This table holds calculated Debye temperature, Young's modulus and maximum zone-centre phonon frequency without LO shift for 8 crystals of three elements. The method is MACE-MPA-0, and the program is MACE 0.3.16.

| crystal | structure | elastic Debye temperature (K) | Young's modulus (GPa) | max. phonon at Γ, no LO shift (cm⁻¹) |
|---|---|---|---|---|
| MgHf2O5 | Cmcm | 416.39 | 163.3 | 682.0 |
| HfTaC2 | P2/m | 598.73 | 564.0 | 681.3 |
| CoRuSi4 | C2/m | 407.52 | 126.9 | 358.8 |
| Ti3Al8Mo | Imm2 | 543.93 | 173.5 | 351.7 |
| ZrNiSi2 | Pmc2_1 | 449.06 | 164.5 | 326.5 |
| Fe2Co2Pd | R3m | 364.53 | 153.6 | 228.8 |
| MnCd2Cu | P4/mmm | 251.61 | 83.4 | 183.1 |
| Cu4TeSe5 | I4/m | 249.89 | 72.4 | 160.0 |

The maximum zone-centre phonon frequency without LO shift ranges from 160.0 cm⁻¹ for Cu4TeSe5 up to 682.0 cm⁻¹ for MgHf2O5. Crystals with a higher Debye temperature mostly have a higher maximum zone-centre phonon frequency without LO shift too. Ti3Al8Mo and MgHf2O5 go against this. Ti3Al8Mo has the higher Debye temperature, 543.93 K to 416.39 K, while its maximum zone-centre phonon frequency without LO shift of 351.7 cm⁻¹ is lower than the 682.0 cm⁻¹ of MgHf2O5. ZrNiSi2 and CoRuSi4 also break the tendency. ZrNiSi2 has the higher Debye temperature of the two, 449.06 K against 407.52 K, while its maximum zone-centre phonon frequency without LO shift of 326.5 cm⁻¹ is lower than the 358.8 cm⁻¹ of CoRuSi4.